The table below lists the band gap and electronic permittivity of 8 crystals of four elements, calculated with SG4 in VASP. The geometries used here come from an earlier relaxation with r2SCAN. The mean atomic mass is not a result of the calculations. It follows directly from the chemical formula.

| crystal | structure | mean atomic mass (u) | band gap (eV) | electronic relative permittivity |
|---|---|---|---|---|
| MgZn3Se2S2 | C2 | 55.3 | 1.857 | 6.0 |
| MgZnSeS | Cc | 50.2 | 2.184 | 5.4 |
| TiZn2SnO6 | R3 | 39.3 | 2.605 | 5.3 |
| Mg3ZnSe2S2 | C2 | 45.0 | 2.454 | 4.9 |
| Sr4TiSnO8 | C2/m | 46.1 | 3.200 | 4.4 |
| Mg2TiSnO6 | R3 | 31.1 | 3.193 | 4.4 |
| HfGeN2O | Cc | 59.0 | 3.524 | 4.1 |
| Na3TaSe3S | R3m | 64.9 | 2.836 | 2.4 |

A larger band gap mostly goes with a lower electronic permittivity in this table. Compare Sr4TiSnO8 and Na3TaSe3S: the band gap is 3.200 eV for Sr4TiSnO8 and 2.836 eV for Na3TaSe3S, so Sr4TiSnO8 has the larger band gap. Its electronic permittivity, however, is higher: 4.4 against 2.4. For the 4 entries that contain zinc, the electronic permittivity averages 5.4. For all other entries it averages 3.8. The highest electronic permittivity in the table belongs to MgZn3Se2S2, with 6.0. The lowest belongs to Na3TaSe3S, with 2.4.